Defect formation energy and maximum atomic spin moment of point defects in crystals that contain niobium

For 11 point defects in crystals that contain niobium, the defect formation energy and maximum atomic spin moment were calculated with PBEsol using VASP, and the results are collected in the table.

| crystal | crystal structure | defect | defect formation energy (eV) | max. spin moment of an atom (μB) |
|---|---|---|---|---|
| NbVO4 | Imm2 | O interstitial, cell of 25 atoms | −1.2 | 1.363 |
| TaNbCo4 | F-43m | Co-on-Ta antisite, cell of 24 atoms | 0.7 | 0.976 |
| NbCo3 | Cu3Au type | Co-on-Nb antisite, cell of 32 atoms | 1.1 | 1.866 |
| YNbGe2O8 | I-4 | Nb interstitial, cell of 25 atoms | 3.3 | 0.314 |
| ScNbO4 | P2/c | Sc-on-Nb antisite, cell of 24 atoms | 3.6 | 0.298 |
| NbCu3S4 | P-43m | Cu-on-Nb antisite, cell of 32 atoms | 4.7 | 0.245 |
| Nb4VS8 | P6_3/mmc | Nb vacancy (site 2 of 2), cell of 25 atoms | 5.4 | 1.382 |
| CsNbWO6 | Imma | O vacancy (next to 2 Nb), cell of 35 atoms | 5.5 | 0.307 |
| LiNbZnO4 | P4_122 | Zn vacancy, cell of 27 atoms | 6.4 | 0.246 |
| Ba4Nb2O9 | P6_3/m | Ba vacancy (site 3 of 3), cell of 29 atoms | 8.7 | 0.217 |
| NaLiNb2O6 | R3 | Nb vacancy (site 2 of 2), cell of 39 atoms | 16.3 | 0.276 |

The maximum atomic spin moment ranged from 0.217 μB for the Ba vacancy in Ba4Nb2O9 to 1.866 μB for the Co-on-Nb antisite in NbCo3, so these two crystals had the smallest and the largest maximum atomic spin moment in the set. Crystals with a larger maximum atomic spin moment mostly had a lower defect formation energy. Against this tendency, the Nb vacancy in Nb4VS8 had a larger maximum atomic spin moment than the Nb interstitial in YNbGe2O8 (1.382 μB against 0.314 μB) but a defect formation energy that was higher (5.4 eV against 3.3 eV). The Co-on-Nb antisite in NbCo3 and the O interstitial in NbVO4 were a further exception: the Co-on-Nb antisite in NbCo3 had the larger maximum atomic spin moment of the two (1.866 μB against 1.363 μB), yet its defect formation energy was higher than that of the O interstitial in NbVO4 (1.1 eV against −1.2 eV). Averaged over the 7 crystals that contain oxygen, the maximum atomic spin moment was 0.432 μB. For the other crystals, the mean was 1.117 μB.